### Band gap, ionisation energy and electron affinity of films that contain tin

The calculations used TPSS in VASP 6.6.1 and cover 8 films that contain tin. For each, the table gives the band gap, ionisation energy and electron affinity. Before these calculations, the structures were relaxed with r2SCAN, which is a different method.

```
crystal            crystal structure    film  band gap (eV)  ionisation energy (eV)  electron affinity (eV)
NaSnP(11-20)                  P6_3mc   3.9 Å          0.878                   3.801                    2.92
SnPbTeSe(11-20)                  R3m   8.8 Å          0.945                   4.520                    3.58
Sn3TeSe2(100)                   Immm   8.7 Å          0.506                   4.348                    3.84
Sn3Te2Se(010)                   C2/m  13.1 Å          0.600                   4.459                    3.86
GeSn2Te2Se(11-20)               P3m1   8.5 Å          0.830                   4.752                    3.92
HfSnO4(001)                   P2_1/m  13.6 Å          2.391                   6.618                    4.23
GeSnO4(010)                     Cmmm  13.3 Å          1.248                   7.444                    6.20
SnO2(110)                     rutile  13.5 Å          1.066                   7.530                    6.46
```

Across the table, the band gap spans from 0.506 eV for Sn3TeSe2(100) up to 2.391 eV for HfSnO4(001). Crystals with a larger band gap tend to have a higher ionisation energy as well. The tendency does not hold for NaSnP(11-20) and Sn3Te2Se(010). Although NaSnP(11-20) has a larger band gap, 0.878 eV compared with 0.600 eV, its ionisation energy of 3.801 eV is lower than the 4.459 eV of Sn3Te2Se(010). A further exception is found for HfSnO4(001) relative to SnO2(110). Its band gap of 2.391 eV is larger than the value of 1.066 eV for SnO2(110). Its ionisation energy, however, is lower, at 6.618 eV compared with 7.530 eV. For the 3 crystals that contain oxygen, the mean band gap is 1.568 eV. The remaining crystals average 0.752 eV.